The table below gives density of states near the Fermi level and change in volume per atom for 13 point defects in crystals that contain titanium, calculated with PBE using VASP 6.6.1.

```
crystal      crystal structure                      defect  DOS within 0.4 eV of the Fermi level (states/eV per atom)  change in volume (%)
HfTiCN                  P4/mmm   W-doped, cell of 32 atoms                                                       0.31                −0.033
Ti3AlC2               P6_3/mmc   N-doped, cell of 48 atoms                                                       0.33                −0.419
ZrHf2Ti2N5              I4/mmm                       20% O                                                       0.37                 0.076
Hf2TiNbN4                 P2/m  Ta-doped, cell of 32 atoms                                                       0.38                −0.569
TiSi                      Pnma                    6.25% Ge                                                       0.43                 0.532
TiAl4Cu                  I-4m2  Pt-doped, cell of 24 atoms                                                       0.43                 0.343
Ti2O                 CdI2 type                     5.56% V                                                       0.46                −0.799
TiTaRe2                Heusler  Nb-doped, cell of 32 atoms                                                       0.51                 0.448
TiMo3N2                   Imm2                    6.67% In                                                       0.51                 1.979
TiNiPt2Si4                  Pm                    6.25% Al                                                       0.51                 0.424
Ti2WMoSi4                 Pmm2                      25% Sb                                                       0.60                 9.093
Ti2SiGe                   Cmmm                      25% Nb                                                       0.61                 2.063
Ti3Co2NiSi3               Amm2                    16.7% In                                                       0.75                 4.799
```

As a rule, the change in volume per atom is larger where the density of states near the Fermi level is higher. This is a tendency, not a strict law. Ti2O with 5.56% V and ZrHf2Ti2N5 with 20% O go against this tendency. Ti2O with 5.56% V has the higher density of states near the Fermi level of the two (0.46 states/eV per atom against 0.37 states/eV per atom), yet its change in volume per atom (−0.799 %) is smaller than that of ZrHf2Ti2N5 with 20% O (0.076 %). Ta-doped Hf2TiNbN4 and W-doped HfTiCN also go against the tendency. The density of states near the Fermi level of Ta-doped Hf2TiNbN4 is 0.38 states/eV per atom and that of W-doped HfTiCN is 0.31 states/eV per atom, while their changes in volume per atom are −0.569 % and −0.033 %, so the change in volume per atom of Ta-doped Hf2TiNbN4 is smaller. Averaging the change in volume per atom over the 5 crystals that contain silicon gives 3.382 %. The same average over the other crystals gives 0.128 %. The density of states near the Fermi level is almost the same for Ti2WMoSi4 with 25% Sb (0.60 states/eV per atom) and Ti2SiGe with 25% Nb (0.61 states/eV per atom), yet the change in volume per atom differs clearly, 9.093 % against 2.063 %. The change in volume per atom ranges from −0.799 % for Ti2O with 5.56% V to 9.093 % for Ti2WMoSi4 with 25% Sb.